## Calculated electron affinity, minimum direct gap and ionisation energy of films with (100) faces

The electron affinity, minimum direct gap and ionisation energy in this table were calculated for 17 films with (100) faces with PBE+D4. The calculations were run in CP2K. Structural relaxation had been done earlier, with PBEsol.

```
crystal          crystal structure                     film  electron affinity (eV)  minimum direct gap (eV)  ionisation energy (eV)
Ga2O3(100)                    C2/m                   17.9 Å                     4.8                      2.3                    7.02
SiO2(100)                   Pna2_1                   10.2 Å                     4.3                      2.7                    6.97
CsSrBr3(100)                  Pnma                   12.6 Å                     2.5                      4.1                    6.60
MgH2(100)                   rutile                   20.1 Å                     3.0                      3.7                    6.26
Zn3SeS2(100)                  Imm2                    7.7 Å                     3.6                      2.3                    5.93
CsCNO(100)                    Pnma                   11.7 Å                     1.3                      4.4                    5.77
Zn2HgSeS2(100)                Imm2                    7.9 Å                     4.2                      1.6                    5.74
In3AsP2(100)                 I-4m2                    4.2 Å                     3.6                      1.7                    5.27
Cd3Hg2Te5(100)               I-4m2                    9.2 Å                     3.9                      1.2                    5.06
GaInAs2(100)                     –  12 Å, As at the surface                     4.0                      0.9                    4.98
AlGa4As5(100)                  I-4                   18.0 Å                     4.0                      1.1                    4.94
Ga3In3As5N(100)                  –   12 Å, N at the surface                     4.3                      0.6                    4.92
GaIn2As2N(100)                Imm2                    7.7 Å                     4.1                      0.8                    4.89
In5Sb2As3(100)               I-4m2                    8.9 Å                     3.9                      0.7                    4.61
CsAg3S2(100)                  C2/m                    7.3 Å                     3.1                      1.0                    4.07
Sr4Sb2O(100)                I4/mmm                    4.9 Å                     2.1                      0.9                    2.99
Ca4P2O(100)                 I4/mmm                    8.9 Å                     2.0                      0.9                    2.89
```

The ionisation energy and the minimum direct gap tend to rise together: a higher ionisation energy usually comes with a larger minimum direct gap. Ga2O3(100) goes against this trend. Its ionisation energy is higher than that of CsCNO(100), 7.02 eV against 5.77 eV. Yet its minimum direct gap is smaller, 2.3 eV against 4.4 eV.

With ionisation energies of 5.77 eV and 5.74 eV, CsCNO(100) and Zn2HgSeS2(100) are almost alike in this respect, yet their minimum direct gaps of 4.4 eV and 1.6 eV are clearly apart. At 4.4 eV, the minimum direct gap of CsCNO(100) is the largest listed here. The smallest value, 0.6 eV, is that of Ga3In3As5N(100). The 3 crystals that contain caesium have a mean minimum direct gap of 3.2 eV, and the others one of 1.5 eV.